The volume per atom, elastic constant C33 and bulk modulus of 17 crystals of space group R-3m that contain lithium are given below. Each value is a calculated result. The calculations used PET-MAD-S 1.6 in UPET.

\begin{tabular}{lrrr}
\hline
crystal & volume per atom (Å³) & C33 (GPa) & bulk modulus (GPa) \\
\hline
Li & 21.08 & 31 & 13.43 \\
Na3LiI4 & 31.50 & 33 & 19.26 \\
Li4AgI5 & 27.31 & 45 & 23.76 \\
Ca4Li2CdHg & 28.02 & 56 & 26.34 \\
LiSbTe2 & 28.28 & 47 & 30.23 \\
Li2HCl & 13.19 & 65 & 31.01 \\
Li4CdP2 & 19.18 & 109 & 33.29 \\
LiSn2As2 & 23.54 & 54 & 38.66 \\
LiAgCl2 & 19.30 & 66 & 39.15 \\
LiAg4Sb2 & 20.36 & 52 & 45.30 \\
LiYF4 & 12.62 & 51 & 55.68 \\
Na3Li2F5 & 10.50 & 112 & 58.98 \\
Li7Ag2N3 & 11.58 & 246 & 64.27 \\
NaLi4F5 & 8.84 & 141 & 66.02 \\
Li7Au2N3 & 11.54 & 298 & 70.86 \\
Li4AgF5 & 9.21 & 163 & 74.01 \\
Li2Ga4PtRh & 13.93 & 198 & 98.79 \\
\hline
\end{tabular}

Li7Au2N3 has the highest elastic constant C33 in the table, at 298 GPa. Li has the lowest, at 31 GPa. The elastic constant C33 mostly grows with the bulk modulus. A few crystals may break this pattern. Compare LiYF4 with Li2HCl. The bulk modulus is higher for LiYF4, at 55.68 GPa against 31.01 GPa. The elastic constant C33 of LiYF4, 51 GPa, is nevertheless lower than that of Li2HCl, 65 GPa.